## Results for point defects in crystals that contain oxygen: outward shift of the neighbours, defect formation energy and maximum shift of a host atom

The table lists outward shift of the neighbours, defect formation energy and maximum shift of a host atom for 16 point defects in crystals that contain oxygen, calculated with PBEsol in the unnamed plane-wave code.

| crystal | crystal structure | defect | mean outward shift of neighbours (Å) | defect formation energy (eV) | max. shift of a host atom (Å) |
|---|---|---|---|---|---|
| ZrO2 | P4_2/nmc | Zr vacancy, cell of 47 atoms | 0.1 | 16.6 | 0.191 |
| Na2WO4 | spinel | Na-on-W antisite, cell of 56 atoms | 0.4 | 15.8 | 0.370 |
| Mg5ZnO6 | Amm2 | Mg vacancy (site 2 of 5), cell of 47 atoms | 0.2 | 8.1 | 0.228 |
| TaAlO4 | Pbcn | O vacancy (next to 1 Al and 2 Ta), cell of 47 atoms | 0.0 | 6.6 | 0.096 |
| Ca3InO | Pm-3m | O vacancy, cell of 34 atoms | 0.1 | 6.3 | 0.124 |
| YNbO4 | C2/c | O vacancy (3-fold site), cell of 23 atoms | -0.1 | 6.2 | 0.232 |
| CaZn5O6 | P3m1 | Zn vacancy (site 3 of 5), cell of 35 atoms | 0.6 | 5.7 | 1.216 |
| LiAlO2 | R-3m | Li vacancy, cell of 63 atoms | 0.0 | 5.0 | 0.090 |
| Bi2SO2 | I4/mmm | Bi vacancy, cell of 24 atoms | 0.1 | 4.9 | 0.156 |
| MgZnO2 | Cmmm | O vacancy (site 2 of 2), cell of 31 atoms | -0.1 | 4.8 | 0.203 |
| Mg2Al3GaO8 | R-3m | Ga-on-Mg antisite, cell of 28 atoms | 0.0 | 4.1 | 0.034 |
| SrCaTi2O6 | I-42m | Ti-on-Ca antisite, cell of 40 atoms | -0.1 | 3.0 | 0.481 |
| ZnO | rock salt | Zn vacancy, cell of 53 atoms | 0.1 | 1.1 | 0.132 |
| Zn3CdO4 | P3m1 | Zn-on-Cd antisite, cell of 32 atoms | -0.2 | -1.1 | 0.232 |
| CaCuO2 | P4/mmm | Ca-on-Cu antisite, cell of 32 atoms | 0.1 | -2.8 | 0.198 |
| AlGaO3 | R32 | Al-on-Ga antisite, cell of 40 atoms | -0.1 | -2.9 | 0.064 |

The largest maximum shift of a host atom belongs to the Zn vacancy in CaZn5O6 (1.216 Å), the smallest to the Ga-on-Mg antisite in Mg2Al3GaO8 (0.034 Å). Sorting by the maximum shift of a host atom gives no clear trend in the defect formation energy. These defects carry no charge, and their energies assume atoms exchanged with the pure elements.